In this table you will find 8 crystals of space group P-6m2 that contain sulfur. I computed their lattice parameter a, formation energy and minimum optical phonon frequency with optB88-vdW, running CP2K.

| crystal | a (Å) | formation energy (eV/atom) | min. optical phonon at Γ (cm⁻¹) |
|---|---|---|---|
| TaReS4 | 3.301 | −0.9399 | 29 |
| ZrWTe2S2 | 3.380 | −0.6932 | 22 |
| ReWSe2S2 | 3.218 | −0.5368 | 21 |
| ReSnS4 | 3.469 | −0.2561 | 19 |
| MoSnS4 | 3.427 | −0.5285 | −35 |
| GaInS2 | 3.775 | −0.7298 | −37 |
| TaSnS4 | 3.483 | −0.7031 | −57 |
| NbSnS4 | 3.503 | −0.7012 | −59 |

On the whole, crystals with a higher minimum optical phonon frequency have a smaller lattice parameter a, though the rule is not strict. Compare TaReS4 and ReWSe2S2. The minimum optical phonon frequency is 29 cm⁻¹ for TaReS4 and 21 cm⁻¹ for ReWSe2S2, the lattice parameter a 3.301 Å and 3.218 Å. Here the crystal with the higher minimum optical phonon frequency has the larger lattice parameter a, contrary to the trend. The mean minimum optical phonon frequency is 23 cm⁻¹ for the 3 crystals that contain rhenium and −33 cm⁻¹ for all others. Negative numbers in the frequency column are not physical frequencies below zero. They stand for imaginary frequencies, and these indicate that the structure is unstable in this form.